**Band gap, effective electron mass and density for a set of crystals of three elements**

This table gives the band gap, effective electron mass and density of 9 crystals of three elements, as obtained from PBE+D3(BJ) calculations carried out in CP2K. The mean atomic mass in the table is not a result of the calculations. It follows directly from the chemical formula.

| crystal | structure | band gap (eV) | mean atomic mass (u) | electron mass (mₑ) | density (g/cm³) |
|---|---|---|---|---|---|
| KIF2 | R-3m | 2.403 | 51 | 2.46 | 3.549 |
| Li3PSe4 | I-42m | 1.716 | 46 | 0.95 | 3.485 |
| SnSiO4 | F222 | 2.582 | 35 | 0.61 | 3.403 |
| LaAlO3 | cubic perovskite | 3.317 | 43 | 0.44 | 6.519 |
| K3LiI4 | Pm-3m | 3.483 | 79 | 0.38 | 3.313 |
| SnSeS | Cm | 0.556 | 77 | 0.36 | 5.276 |
| CdHgCl4 | P-4m2 | 1.840 | 76 | 0.31 | 4.735 |
| ZnHgI4 | P-4m2 | 1.499 | 129 | 0.24 | 5.578 |
| GaInSe2 | Pm | 0.398 | 86 | 0.08 | 5.271 |

The effective electron mass is largest for KIF2 (2.46 mₑ) and smallest for GaInSe2 (0.08 mₑ). Looking down the table, one sees that the effective electron mass mostly runs opposite to the mean atomic mass: crystals with a higher mean atomic mass usually have a smaller effective electron mass. KIF2 is an exception to this trend: its mean atomic mass is higher than that of SnSiO4 (51 u against 35 u), yet its effective electron mass is larger (2.46 mₑ against 0.61 mₑ).